Here are the longitudinal speed of sound, transverse speed of sound and Poisson's ratio of 12 crystals of space group R3m. None of these values is taken from experiment: each comes from my own PET-OMat-S calculation in UPET.

```
crystal         longitudinal speed of sound (km/s)  transverse speed of sound (km/s)  Poisson's ratio
GeTe                                           3.1                              1.82            0.228
Ga2AsP                                         5.2                              3.06            0.233
NbGaCS                                         5.4                              3.11            0.249
Ga4In4BiSb3As4                                 3.7                              2.14            0.260
Rb4MoSe3S                                      2.4                              1.37            0.266
LiAlS2                                         5.6                              3.10            0.282
CoNi2Pd                                        5.5                              2.94            0.302
CoNi2Pd2                                       5.3                              2.75            0.315
ThGd2Fe9                                       3.9                              1.94            0.331
Nb4MoCN4                                       6.5                              3.18            0.344
TiTaW5Mo                                       4.8                              2.30            0.348
Zn2AuPdGe2                                     3.4                              1.04            0.449
```

The longitudinal speed of sound ranges from 2.4 km/s for Rb4MoSe3S up to 6.5 km/s for Nb4MoCN4. Crystals with a higher transverse speed of sound mostly have a higher longitudinal speed of sound as well. One counterexample is GeTe compared with Zn2AuPdGe2. Its transverse speed of sound is higher (1.82 km/s versus 1.04 km/s), while its longitudinal speed of sound is lower (3.1 km/s versus 3.4 km/s).